### Effective hole mass and minimum direct gap calculated for crystals of space group C2

Using VASP, the effective hole mass and minimum direct gap of the 18 crystals of space group C2 collected in this table were computed with r2SCAN. All crystal structures were relaxed beforehand with PBE. The column of mean atomic masses is derived from the formulas rather than computed.

| crystal | hole mass (mₑ) | minimum direct gap (eV) | mean atomic mass (u) |
|---|---|---|---|
| LuScSi2O7 | 3.1 | 5.316 | 35.3 |
| MgSc6HfO12 | 3.0 | 4.495 | 33.2 |
| HfCdSi2O7 | 2.4 | 4.306 | 41.7 |
| Li2TaNbO6 | 1.6 | 4.286 | 38.4 |
| SiGe3O8 | 2.9 | 4.280 | 31.2 |
| YInSi2O7 | 2.6 | 4.091 | 33.8 |
| Ge2CO6 | 3.6 | 4.059 | 28.1 |
| LuInSi2O7 | 2.9 | 3.970 | 41.6 |
| Al4N3F3 | 2.0 | 3.705 | 20.7 |
| CdSi2SnO7 | 1.8 | 3.379 | 36.3 |
| Cs2BiAsO4 | 3.5 | 2.697 | 76.7 |
| Sn2CO6 | 3.2 | 2.539 | 38.4 |
| BiSbS3 | 1.0 | 1.843 | 85.4 |
| SiGe7Sn2C10 | 0.4 | 1.720 | 44.7 |
| CdSi2PbO7 | 1.6 | 1.668 | 44.3 |
| BiSbSe3 | 0.6 | 1.252 | 113.5 |
| BiSbTe3 | 0.4 | 0.740 | 142.7 |
| LaTa2AlSe8 | 0.3 | 0.724 | 96.6 |

There is a general tendency for the minimum direct gap to be smaller where the mean atomic mass is higher. An exception is HfCdSi2O7: its mean atomic mass (41.7 u) is higher than that of Al4N3F3 (20.7 u), yet its minimum direct gap, 4.306 eV, is larger than that of Al4N3F3 (3.705 eV). Another exception concerns LuScSi2O7 and Ge2CO6: LuScSi2O7 has the higher mean atomic mass of the two (35.3 u versus 28.1 u), yet its minimum direct gap (5.316 eV) is larger than that of Ge2CO6 (4.059 eV). At the upper end of the range of minimum direct gap lies LuScSi2O7 with 5.316 eV, and at the lower end LaTa2AlSe8 with 0.724 eV.